# Calculated density and lattice parameter a of crystals of space group I-43m

Calculations with PET-MAD-S 1.6, carried out in UPET, give the density and lattice parameter a of the 10 crystals of space group I-43m listed below.

| crystal | density (g/cm³) | a (Å) |
|---|---|---|
| GaIn3P4 | 5.67 | 6.8035 |
| Li3SbS4 | 2.84 | 6.8191 |
| VAg3Se4 | 6.71 | 6.9903 |
| Na3AsS4 | 2.58 | 7.0463 |
| Na3SbS4 | 2.89 | 7.1555 |
| K3SbS4 | 2.63 | 7.7403 |
| Tl3SbS4 | 6.15 | 7.7530 |
| NbTl3Se4 | 6.70 | 7.9703 |
| TaTl3Se4 | 7.28 | 7.9720 |
| Ca4Al6O13 | 2.59 | 8.7980 |

Within this set, the density and the lattice parameter a do not follow each other in any clear way. Replacing one element by the next one down its group, as in Li3SbS4 2.84 g/cm³, Na3SbS4 2.89 g/cm³, K3SbS4 2.63 g/cm³, does not shift the density in one direction all the way. A mean density of 6.90 g/cm³ is found for the 3 crystals that contain selenium, compared with 3.62 g/cm³ for the others.